Table of density, mean nearest-neighbour distance and minimum direct gap for crystals of space group R-3m

Listed are 7 crystals of space group R-3m with their density, mean nearest-neighbour distance and minimum direct gap, as calculated in the unnamed code with r2SCAN0. The mean atomic mass was derived from the formula alone.

| crystal | density (g/cm³) | mean nearest-neighbour distance (Å) | minimum direct gap (eV) | mean atomic mass (u) |
|---|---|---|---|---|
| Al4C3 | 3.02 | 1.954 | 3.89 | 20.57 |
| Ga4C3 | 6.16 | 1.998 | 3.16 | 44.99 |
| Cs2Ge2O3 | 4.68 | 2.230 | 2.79 | 65.58 |
| Cs2Sn2O3 | 5.08 | 2.369 | 2.48 | 78.75 |
| Cs2Pb2O3 | 6.45 | 2.450 | 2.88 | 104.03 |
| GeSn4Te5 | 6.38 | 3.123 | 0.76 | 118.55 |
| GePb4Te5 | 7.80 | 3.181 | 1.73 | 153.94 |

Of the crystals listed, Al4C3 had the largest minimum direct gap, 3.89 eV, and GeSn4Te5 the smallest minimum direct gap, 0.76 eV. In most pairs of crystals, the one with the higher mean atomic mass had the smaller minimum direct gap. Against this tendency, Cs2Pb2O3 had a higher mean atomic mass than Cs2Ge2O3 (104.03 u and 65.58 u) but a larger minimum direct gap (2.88 eV and 2.79 eV). The series Cs2Ge2O3 2.79 eV, Cs2Sn2O3 2.48 eV, Cs2Pb2O3 2.88 eV replaced one element by the next in its group, and the minimum direct gap changed direction along the way.